Notes on crystals that contain sulfur: minimum direct gaps

The table below covers 9 crystals that contain sulfur. Its columns give the minimum direct gaps. None of these values was measured. They come from PBEsol calculations in ABINIT 10.8.3. The geometry of each crystal was relaxed earlier, using PBE+D3(BJ). Mean atomic mass comes straight from the chemical formula, not from the calculations.

```
crystal	structure	minimum direct gap (eV)	mean atomic mass (u)
WS2	R3m	1.9	82.7
WS2	P6_3/mmc	1.8	82.7
W3MoS8	P-6m2	1.5	75.3
W2SeS3	P3m1	1.4	90.5
HfSnSe2S2	P3m1	1.1	86.5
Al4Te2SeS	P3m1	1.1	59.3
SnSeS	Cc	1.0	76.6
In2S3	P-3m1	1.0	65.2
Bi2S3	R-3m	0.5	102.8
```

WS2 (R3m) has the largest minimum direct gap in the table, at 1.9 eV. Bi2S3 has the smallest minimum direct gap, at 0.5 eV. In this table, the mean atomic mass and the minimum direct gap show no clear relation. The mean minimum direct gap is 1.6 eV for the 4 crystals that contain tungsten. It is 0.9 eV for all the others.